Volume per atom, lattice parameter c, density and lattice parameter b for a set of crystals of space group Cmmm

The table lists the volume per atom, lattice parameter c, density and lattice parameter b of 9 crystals of space group Cmmm. All values were calculated with PBE+U in Quantum ESPRESSO 7.5.

| crystal | volume per atom (Å³) | c (Å) | density (g/cm³) | b (Å) |
|---|---|---|---|---|
| SiGeO4 | 8.87 | 2.798 | 5.1 | 6.204 |
| TiSiO4 | 9.39 | 2.825 | 4.1 | 6.361 |
| TiGeO4 | 10.33 | 2.944 | 4.9 | 6.513 |
| SnSiO4 | 10.21 | 2.977 | 5.7 | 6.505 |
| HfSiO4 | 10.42 | 2.981 | 7.2 | 6.580 |
| ZrSiO4 | 10.54 | 2.982 | 4.8 | 6.613 |
| HfGeO4 | 11.32 | 3.081 | 7.7 | 6.713 |
| ZrGeO4 | 11.46 | 3.086 | 5.5 | 6.749 |
| HfTiO4 | 11.84 | 3.136 | 6.8 | 6.759 |

Sorting by volume per atom roughly sorts by lattice parameter c too. Crystals with a larger volume per atom mostly have a larger lattice parameter c. The trend does not hold for TiGeO4 and SnSiO4. Volume per atom: 10.33 Å³ for TiGeO4, 10.21 Å³ for SnSiO4. Lattice parameter c: 2.944 Å for TiGeO4, 2.977 Å for SnSiO4. So TiGeO4 has the larger volume per atom, but its lattice parameter c is smaller.